Formation energy, minimum optical phonon frequency and volume per atom for a set of crystals of space group I4/mcm

For 10 crystals of space group I4/mcm, the formation energy, minimum optical phonon frequency and volume per atom were calculated with PBEsol, using SIESTA. The values are collected below. Mean atomic masses are given for comparison. They follow from the formula and are not an output of the calculations.

```
crystal    formation energy (eV/atom)  min. optical phonon at Γ (cm⁻¹)  volume per atom (Å³)  mean atomic mass (u)
Ba2Mg                           -0.03                             41.5                  45.4                 99.66
Ba4NaSb3O                       -1.45                             49.0                  34.0                105.95
NaGaTe2                         -0.60                             70.9                  27.6                 86.98
InS                             -0.50                            -38.1                  24.4                 73.44
GaAuTe2                          0.12                            -62.6                  23.2                130.47
InRuSn4                         -0.06                             41.7                  23.1                115.12
SrTiO3                          -3.43                             15.4                  11.8                 36.70
AlTlH4                           0.05                           -653.9                  11.5                 39.23
MgMnO3                          -2.20                           -253.5                   9.4                 25.45
MnZnO3                          -1.66                           -254.5                   9.4                 33.66
```

In most cases a crystal whose volume per atom is larger than another's also has a minimum optical phonon frequency that is higher. Compare Ba2Mg and NaGaTe2: the volume per atom is 45.4 Å³ for Ba2Mg and 27.6 Å³ for NaGaTe2, while the minimum optical phonon frequency is 41.5 cm⁻¹ and 70.9 cm⁻¹. So here the larger volume per atom goes with the lower minimum optical phonon frequency. The highest minimum optical phonon frequency in the set belongs to NaGaTe2 at 70.9 cm⁻¹, the lowest to AlTlH4 at -653.9 cm⁻¹.

Negative entries in the phonon table are the usual way of writing imaginary frequencies. An imaginary frequency means the structure, as given, is not stable.